## Band gaps of crystals with the zinc-blende structure

Listed below are 6 crystals with the zinc-blende structure together with their band gaps. These values were obtained from calculations with revPBE performed in Elk 10.4.9. Before these calculations, the structures were relaxed with PBEsol. Unlike the other columns, the mean atomic mass was derived from the formula of each crystal rather than calculated.

```
crystal  band gap (eV)  mean atomic mass (u)
NbN               0.00                  53.5
HfC               0.29                  95.3
SnC               0.83                  65.4
SiC               1.36                  20.0
GaP               1.65                  50.3
BN                4.50                  12.4
```

Crystals with a higher mean atomic mass generally had a smaller band gap. An exception to this tendency was HfC: its mean atomic mass was higher than that of NbN (95.3 u against 53.5 u), yet its band gap was larger (0.29 eV against 0.00 eV). The largest band gap in the table was found for BN (4.50 eV), the smallest for NbN (0.00 eV). As is usual for revPBE, the calculated band gaps were expected to lie below measured values.